A computational survey of elastic constant C44, lattice parameter a and band gap in crystals of space group P-3m1 that contain nitrogen

We report the elastic constant C44, lattice parameter a and band gap of 9 crystals of space group P-3m1 that contain nitrogen, calculated at the PBE level with Quantum ESPRESSO.

```
crystal,C44 (GPa),a (Å),band gap (eV)
Nb4CS2N,95.85,3.321,0.000
ScIn2N3,81.86,3.293,1.042
Li2SnN2,87.10,3.290,1.860
YSc2N3,132.33,3.287,0.000
Li2ZrN2,103.78,3.286,1.716
Zr2HfN3,183.44,3.236,0.000
YGa2N3,73.60,3.218,1.138
HfTi2N3,190.34,3.093,0.000
Ti3CN2,198.35,3.024,0.000
```

The highest elastic constant C44 in the table belongs to Ti3CN2 (198.35 GPa), and the lowest to YGa2N3 (73.60 GPa). The band gap and the elastic constant C44 broadly move in opposite directions: where the former is larger, the latter is usually lower. One exception is Li2SnN2 relative to YGa2N3. The band gap is 1.860 eV for Li2SnN2 and 1.138 eV for YGa2N3, but the elastic constant C44 of Li2SnN2, 87.10 GPa, is higher than the 73.60 GPa of YGa2N3.